The ionisation energy, electron affinity and band gap of films with (010) faces

The 10 films with (010) faces in the table below were calculated with PBEsol in GPAW, and for each we give the ionisation energy, electron affinity and band gap. Structural relaxation was carried out separately, with r2SCAN, ahead of these calculations.

\begin{tabular}{lrrrrr}
\hline
crystal & crystal structure & film & ionisation energy (eV) & electron affinity (eV) & band gap (eV) \\
\hline
CaH2(010) & Pnma & 3.5 Å & 5.47 & 2.0 & 3.432 \\
Al3Ga2P5(010) & Cm & 3.9 Å & 5.82 & 3.7 & 2.164 \\
BiSeI(010) & Pnma & 4.2 Å & 5.77 & 3.7 & 2.068 \\
PbSnS2(010) & Amm2 & 6.2 Å & 4.78 & 4.0 & 0.818 \\
Ga6As5P(010) & Cm & 11.9 Å & 4.91 & 4.0 & 0.942 \\
Ta2O5(010) & Cmmm & 6.6 Å & 5.66 & 4.0 & 1.652 \\
Cd4TeSeS2(010) & Cm & 10.7 Å & 5.67 & 4.3 & 1.362 \\
HgP4(010) & P2\_1/c & 7.8 Å & 4.82 & 4.4 & 0.426 \\
GaIn2SbAs2(010) & Cm & 6.4 Å & 4.75 & 4.4 & 0.335 \\
TiO2(010) & Pbca & 13.8 Å & 7.76 & 5.6 & 2.161 \\
\hline
\end{tabular}

Crystals with a higher ionisation energy tend to have a larger band gap as well, though not necessarily without exceptions. Compare BiSeI(010) and CaH2(010). BiSeI(010) has the higher ionisation energy, 5.77 eV against 5.47 eV, yet the band gap of BiSeI(010), at 2.068 eV, is smaller than the 3.432 eV of CaH2(010). The band gap is largest for CaH2(010) (3.432 eV) and smallest for GaIn2SbAs2(010) (0.335 eV).